## Comparison of crystals of three elements by calculated band gap and formation energy

Calculations with r2SCAN+rVV10 in the unnamed code were carried out for 6 crystals of three elements. The resulting band gap and formation energy are summarized in the table. It should be kept in mind that the mean atomic mass follows from the formula and is not a calculated result.

| crystal | structure | band gap (eV) | formation energy (eV/atom) | mean atomic mass (u) |
|---|---|---|---|---|
| BaSrSi4 | C222_1 | 0.00 | -0.4552 | 56 |
| Ca5Br8Cl2 | P4/n | 4.82 | -2.5488 | 61 |
| Ti3TaMn4 | Fmmm | 0.00 | -0.1322 | 68 |
| Mg4Bi2O | I4/mmm | 0.26 | -0.9842 | 76 |
| Mo4Te3S5 | Cm | 0.69 | -0.7605 | 77 |
| CdPd5Se | P4/mmm | 0.00 | -0.3307 | 103 |

Values of the formation energy range from -2.5488 eV/atom for Ca5Br8Cl2 to -0.1322 eV/atom for Ti3TaMn4. An inverse relation between formation energy and band gap is seen: the crystals with a higher formation energy mostly show a smaller band gap. The tendency does not hold for Mo4Te3S5 and Mg4Bi2O. With a formation energy of -0.7605 eV/atom, Mo4Te3S5 exceeds Mg4Bi2O (-0.9842 eV/atom), but its band gap, 0.69 eV, is larger than that of Mg4Bi2O, 0.26 eV.